### Computed bulk modulus, maximum zone-centre phonon frequency without LO shift and minimum optical phonon frequency for selected crystals of two elements

For this exercise, the bulk modulus, maximum zone-centre phonon frequency without LO shift and minimum optical phonon frequency of 6 crystals of two elements were calculated with r2SCAN, using the unnamed plane-wave code, and collected in the table below.

```json
[
  {"crystal": "NbN (WC type)", "bulk modulus (GPa)": 331.6, "max. phonon at Γ, no LO shift (cm⁻¹)": 533.77, "min. optical phonon at Γ (cm⁻¹)": 519},
  {"crystal": "MoB4 (Immm)", "bulk modulus (GPa)": 287.3, "max. phonon at Γ, no LO shift (cm⁻¹)": 877.10, "min. optical phonon at Γ (cm⁻¹)": 305},
  {"crystal": "Ni3Pd (Cu3Au type)", "bulk modulus (GPa)": 205.0, "max. phonon at Γ, no LO shift (cm⁻¹)": 271.15, "min. optical phonon at Γ (cm⁻¹)": 163},
  {"crystal": "ZrO2 (P4_2/nmc)", "bulk modulus (GPa)": 189.7, "max. phonon at Γ, no LO shift (cm⁻¹)": 647.10, "min. optical phonon at Γ (cm⁻¹)": 103},
  {"crystal": "ThRh3 (Cu3Au type)", "bulk modulus (GPa)": 183.3, "max. phonon at Γ, no LO shift (cm⁻¹)": 172.23, "min. optical phonon at Γ (cm⁻¹)": 108},
  {"crystal": "RuAs2 (Pnnm)", "bulk modulus (GPa)": 163.1, "max. phonon at Γ, no LO shift (cm⁻¹)": 302.55, "min. optical phonon at Γ (cm⁻¹)": 134}
]
```

In this set, the bulk modulus ranged from 163.1 GPa for RuAs2 to 331.6 GPa for NbN. On the whole, the minimum optical phonon frequency was higher where the bulk modulus was higher. This did not hold for ZrO2 and RuAs2. Although the bulk modulus was higher for ZrO2 (189.7 GPa) than for RuAs2 (163.1 GPa), the minimum optical phonon frequency of ZrO2 (103 cm⁻¹) was lower than that of RuAs2 (134 cm⁻¹).